### Values of maximum shift of a host atom, gap between filled and empty levels and defect formation energy calculated for sulfur vacancies

For 12 sulfur vacancies, the maximum shift of a host atom, gap between filled and empty levels and defect formation energy given below were calculated with r2SCAN+D3(BJ) in VASP.

\begin{tabular}{lrrrrr}
\hline
crystal & crystal structure & defect & max. shift of a host atom (Å) & gap between filled and empty levels (eV) & defect formation energy (eV) \\
\hline
WSeS & Pm & S vacancy (site 1 of 4), cell of 23 atoms & 0.052 & 0.45 & 3.837 \\
WMoSe2S2 & P3m1 & S vacancy (site 4 of 4), cell of 35 atoms & 0.041 & 0.05 & 3.689 \\
Mo2TeSe2S & P3m1 & S vacancy, cell of 23 atoms & 0.062 & 0.00 & 3.670 \\
W4TeS7 & P3m1 & S vacancy (site 3 of 7), cell of 35 atoms & 0.037 & 0.00 & 3.657 \\
WMo3Se4S4 & P3m1 & S vacancy (site 2 of 4), cell of 35 atoms & 0.098 & 0.13 & 3.472 \\
Hf3TiS8 & P2/m & S vacancy (site 1 of 3), cell of 23 atoms & 0.356 & 0.06 & 3.466 \\
Mo2SeS3 & P-3m1 & S vacancy (site 1 of 3), cell of 35 atoms & 0.091 & 0.02 & 3.401 \\
Sn4SeS7 & Cm & S vacancy (site 3 of 7), cell of 23 atoms & 0.662 & 0.74 & 2.074 \\
TiSnSeS3 & P3m1 & S vacancy (site 2 of 6), cell of 35 atoms & 0.677 & 0.11 & 1.980 \\
GeSnSe3S & P3m1 & S vacancy, cell of 23 atoms & 0.648 & 0.03 & 1.977 \\
HfS2 & CdI2 type & S vacancy, cell of 26 atoms & 0.316 & 0.00 & 1.665 \\
NbGaSe2S2 & Pm & S vacancy (2-fold site), cell of 23 atoms & 0.772 & 0.19 & 1.295 \\
\hline
\end{tabular}

Crystals with a higher defect formation energy tend to have a smaller maximum shift of a host atom. The trend does not hold for the S vacancy in Sn4SeS7 relative to the S vacancy in HfS2. The defect formation energy is higher for the S vacancy in Sn4SeS7 (2.074 eV) than for the S vacancy in HfS2 (1.665 eV), while the maximum shift of a host atom is larger for the S vacancy in Sn4SeS7 (0.662 Å) than for the S vacancy in HfS2 (0.316 Å).

The defects carry no charge, and their energies assume exchange of atoms with the pure elements.